Calculated band gap and surface energy of films that contain phosphorus

Here are 17 films that contain phosphorus with their band gap and surface energy. Every value was computed with PBE, and the runs were done in GPAW 26.7.0.

```
crystal,crystal structure,film,band gap (eV),surface energy (J/m²)
B5P3N2(010),Imm2,14.8 Å,0.00,1.65
B3PN2(010),Cm,5.3 Å,0.00,1.63
CuSnP2(110),I-42d,5.9 Å,0.00,0.74
NbP(11-20),WC type,6.7 Å,0.00,2.30
TaNbP2(010),Imm2,5.0 Å,0.00,2.71
Nb2As3P(100),C2/m,9.2 Å,0.00,0.93
Li4CdP2(11-20),R-3m,4.4 Å,1.36,0.44
Al3Sb2P(100),I-4m2,6.4 Å,0.00,0.63
Ca2P(11-20),R-3m,10.4 Å,0.00,0.64
AlGaSbP(11-20),R3m,6.2 Å,0.20,0.58
AlGa2SbP2(11-20),P3m1,4.1 Å,1.84,0.47
SrCa2BiP(110),P4/mmm,6.1 Å,0.57,0.38
ZnSiP2(110),I-42d,5.7 Å,0.34,0.85
In5SbAs2P2(100),Imm2,8.7 Å,0.93,0.45
Mo2AsP(100),Pmn2_1,6.6 Å,0.00,1.74
ZnSnAsP(010),Cc,12.3 Å,0.56,0.59
TaNbAsP(010),Pc,4.8 Å,0.00,1.65
```

The surface energy spans from 0.38 J/m² for SrCa2BiP(110) up to 2.71 J/m² for TaNbP2(010). On the whole, the band gap and the surface energy run against each other: where the band gap is larger, the surface energy tends to be lower. An exception to this trend shows up with AlGa2SbP2(11-20) and SrCa2BiP(110). Although AlGa2SbP2(11-20) has the larger band gap of the two (1.84 eV against 0.57 eV), its surface energy is higher, at 0.47 J/m² against 0.38 J/m². ZnSiP2(110) does not follow the tendency either. Its band gap of 0.34 eV is larger than the 0.00 eV of Al3Sb2P(100), while its surface energy of 0.85 J/m² is higher than that of Al3Sb2P(100), which is 0.63 J/m².